### Crystals of three elements: elastic constant C13 and volume per atom

Below are the elastic constant C13 and volume per atom of 14 crystals of three elements. All values were calculated with PET-OMat-S using UPET.

```
crystal,C13 (GPa),volume per atom (Å³)
NaLiCl2 (P4/mmm),15.99,20.4
Al2Co2Cu3 (R3m),82.20,12.4
MnFePd2 (I-4m2),86.99,14.4
Ni3IrSi2 (P-3m1),144.50,11.6
Hg5TeS4 (I-4m2),40.03,28.8
Fe2Co3Pt (P-3m1),89.12,12.1
RbBiTe2 (P6_3/mmc),16.17,40.0
Mn2CoNi (P4/mmm),132.62,12.0
TaCo2Rh (P4/mmm),171.56,13.0
MoSiC2 (R3m),147.58,11.6
Mn3Cu3Sn2 (P4mm),79.78,14.6
Ta2WC3 (P-3m1),259.23,11.0
MgAuPd2 (P4_2/mmc),115.38,16.3
CoRu6Mo3 (P3m1),151.10,14.2
```

The volume per atom is largest for RbBiTe2 and smallest for Ta2WC3, with values of 40.0 Å³ and 11.0 Å³. Where the elastic constant C13 is higher, the volume per atom is usually smaller. TaCo2Rh and Ni3IrSi2 go against this. The elastic constant C13 of TaCo2Rh is higher (171.56 GPa versus 144.50 GPa), but its volume per atom, 13.0 Å³, is larger than the 11.6 Å³ of Ni3IrSi2. The elastic constant C13 barely separates NaLiCl2 from RbBiTe2, at 15.99 GPa and 16.17 GPa, while the volume per atom does, at 20.4 Å³ and 40.0 Å³.